**Calculated ionisation energy and mean nearest-neighbour distance for a set of films with (100) faces**

The following table presents the ionisation energy and mean nearest-neighbour distance of 14 films with (100) faces, as calculated with PBEsol using VASP 6.6.1.

```
crystal,crystal structure,film,ionisation energy (eV),mean nearest-neighbour distance (Å)
Ga2InSb3(100),I-4m2,8.8 Å,4.50,2.68
AlIn2Sb3(100),I-4m2,9.1 Å,4.65,2.74
Ga2InAs2P(100),I-4m2,6.1 Å,4.90,2.45
Hg3Te2Se(100),I-4m2,4.5 Å,5.05,2.67
AlGa2P2N(100),Imm2,3.6 Å,5.19,2.07
Mg10Zn3Sn2O15(100),–,"13 Å, Sn at the surface",5.20,2.03
Al5AsP4(100),I-4,8.7 Å,5.26,2.35
In2TeS(100),Pmn2_1,8.4 Å,5.35,2.64
CdCu2GeSe4(100),I-42m,8.6 Å,5.49,2.35
MgZn5O6(100),C2,4.8 Å,6.01,1.89
MgZn3S4(100),Pmn2_1,5.7 Å,6.16,2.28
HfSnS4(100),P2_1,18.6 Å,6.46,2.46
SiO2(100),I4_1/amd,3.5 Å,8.09,1.69
GeSnO4(100),Cmmm,6.5 Å,8.18,1.89
```

Of all the entries, GeSnO4(100) shows the highest ionisation energy (8.18 eV), while Ga2InSb3(100) shows the lowest ionisation energy (4.50 eV). The mean nearest-neighbour distance and the ionisation energy vary largely in opposite directions: a larger mean nearest-neighbour distance usually coincides with a lower ionisation energy.

HfSnS4(100) and Mg10Zn3Sn2O15(100) do not follow the tendency. The mean nearest-neighbour distance is 2.46 Å for HfSnS4(100) and 2.03 Å for Mg10Zn3Sn2O15(100), so larger for HfSnS4(100), while the ionisation energy of HfSnS4(100) (6.46 eV) is higher than that of Mg10Zn3Sn2O15(100) (5.20 eV). A further exception is found for In2TeS(100) and AlGa2P2N(100): In2TeS(100) has the larger mean nearest-neighbour distance of the two (2.64 Å against 2.07 Å), yet its ionisation energy of 5.35 eV is higher than that of AlGa2P2N(100) (5.19 eV). With mean nearest-neighbour distances of 2.45 Å and 2.46 Å, Ga2InAs2P(100) and HfSnS4(100) are nearly alike in this respect. Their ionisation energies, however, are 4.90 eV and 6.46 eV respectively. Taken as a group, the 4 crystals that contain oxygen reach a mean ionisation energy of 6.87 eV. The mean for the rest of the table is 5.30 eV.